Here we look at 11 crystals of two elements. For each one the table gives density of states near the Fermi level, Fermi velocity and mean nearest-neighbour distance, calculated with PBE using VASP 6.6.1.

```
crystal           DOS within 0.2 eV of the Fermi level (states/eV per atom)  mean Fermi velocity (×10⁵ m/s)  mean nearest-neighbour distance (Å)
Al3Ag (Cmmm)                                                           0.36                          11.688                                 2.87
NaIn (CsCl type)                                                       0.52                          10.557                                 3.29
InSn (Cmme)                                                            0.47                          10.109                                 3.26
LiCu (CsCl type)                                                       0.30                           9.165                                 2.56
PtSb2 (P-3m1)                                                          0.58                           8.628                                 2.70
In2Pd (R3m)                                                            0.43                           7.512                                 2.80
TaGa (P4/mmm)                                                          0.43                           6.153                                 2.85
WSe3 (ReO3 type)                                                       0.72                           5.637                                 2.47
FeCu3 (Fm-3m)                                                          0.58                           4.268                                 2.50
CrB (Cmcm)                                                             0.69                           3.289                                 1.97
ErS (P6_3/mmc)                                                         2.82                           0.659                                 2.73
```

Of all the crystals here, NaIn has the largest mean nearest-neighbour distance, with 3.29 Å. The smallest mean nearest-neighbour distance is found for CrB, with 1.97 Å. On the whole, a higher Fermi velocity goes with a larger mean nearest-neighbour distance in this table. A few crystals may not follow this. Not every pair fits. Compare LiCu (Fermi velocity 9.165 ×10⁵ m/s, mean nearest-neighbour distance 2.56 Å) with TaGa (Fermi velocity 6.153 ×10⁵ m/s, mean nearest-neighbour distance 2.85 Å). The Fermi velocity is higher for LiCu, and yet the mean nearest-neighbour distance is smaller.